For each of 20 films with (11-20) faces that contain sulfur, the table gives minimum direct gap and ionisation energy. These are PBEsol results obtained with VASP.

| crystal | crystal structure | film | minimum direct gap (eV) | ionisation energy (eV) |
|---|---|---|---|---|
| ScInTeS(11-20) | – | 7 Å, Te at the surface | 0.787 | 4.726 |
| MgCd3Te2S2(11-20) | R3m | 10.8 Å | 1.296 | 5.449 |
| SnPbTeS(11-20) | R3m | 6.5 Å | 0.538 | 4.417 |
| ZnGaPS(11-20) | R3m | 7.6 Å | 2.246 | 5.709 |
| Zn3Cd2Te2S3(11-20) | R3m | 6.1 Å | 1.883 | 5.622 |
| Mg3ZnS4(11-20) | P-6m2 | 6.3 Å | 2.259 | 5.677 |
| Ge4SnTe4S(11-20) | R3m | 8.4 Å | 0.704 | 4.699 |
| ZnHgSeS(11-20) | R3m | 4.0 Å | 1.820 | 5.765 |
| MgZn3CdS5(11-20) | R3m | 5.8 Å | 2.476 | 6.073 |
| Ge4SnTe2S3(11-20) | R3m | 8.1 Å | 0.859 | 4.816 |
| Be3HgSe2S2(11-20) | R3m | 5.5 Å | 1.488 | 5.738 |
| La2MgHfSO5(11-20) | – | 11 Å, S at the surface | 3.079 | 6.978 |
| Zn2CdHgS4(11-20) | P3m1 | 9.8 Å | 1.559 | 5.786 |
| NaBiSeS(11-20) | R3m | 8.2 Å | 1.817 | 4.828 |
| Hg5Ge3Sn2S5(11-20) | – | 9 Å, Sn at the surface | 0.958 | 4.585 |
| ZnCdHgS3(11-20) | P3m1 | 6.0 Å | 1.569 | 5.828 |
| LiAlS2(11-20) | P3m1 | 5.6 Å | 2.925 | 6.338 |
| K2SBr2O5(11-20) | – | 12 Å, S at the surface | 3.284 | 6.435 |
| NaYS2(11-20) | R-3m | 5.9 Å | 1.632 | 4.534 |
| Be4CdSe2S3(11-20) | R3m | 5.4 Å | 2.346 | 6.206 |

The ionisation energy of La2MgHfSO5(11-20), 6.978 eV, is the highest in the table. That of SnPbTeS(11-20), 4.417 eV, is the lowest. In most cases, the larger the minimum direct gap, the higher the ionisation energy.

Zn3Cd2Te2S3(11-20) and Zn2CdHgS4(11-20) depart from this. The minimum direct gap of Zn3Cd2Te2S3(11-20) is larger (1.883 eV against 1.559 eV), but its ionisation energy is lower (5.622 eV against 5.786 eV). Crystals that contain tin (4 of them) average 4.629 eV in ionisation energy. The remaining crystals average 5.731 eV.